## Results for crystals of space group C2/m: minimum direct gaps

The table below lists the minimum direct gaps of 14 crystals of space group C2/m, calculated with LDA in GPAW 26.7.0. The crystal structures used in these calculations had previously been relaxed with rev-vdW-DF2. The mean atomic mass requires no calculation, since it is determined by the formula alone.

| crystal | mean atomic mass (u) | minimum direct gap (eV) |
|---|---|---|
| AlB3N4 | 14 | 2.7 |
| AlBN2 | 16 | 3.1 |
| MgGeO2 | 32 | 2.7 |
| ZnGeO2 | 43 | 1.3 |
| ZnSnO2 | 54 | 0.7 |
| MnSbS3 | 55 | 0.5 |
| KGaBr2Cl2 | 57 | 1.5 |
| Sn2OF2 | 58 | 2.5 |
| PdCl2 | 59 | 0.9 |
| P2TeSeS | 60 | 0.5 |
| GaI | 98 | 1.2 |
| W2Te3Se | 138 | 1.0 |
| Pb2TeSe | 155 | 0.7 |
| BiI | 168 | 0.5 |

Sn2OF2 and PdCl2 have nearly the same mean atomic mass, 58 u and 59 u, but clearly different values of minimum direct gap, 2.5 eV and 0.9 eV. A crystal with a higher mean atomic mass usually has a smaller minimum direct gap, with some exceptions. GaI and MnSbS3 run against this tendency. GaI has the higher mean atomic mass of the two (98 u and 55 u), while its minimum direct gap is larger (1.2 eV and 0.5 eV).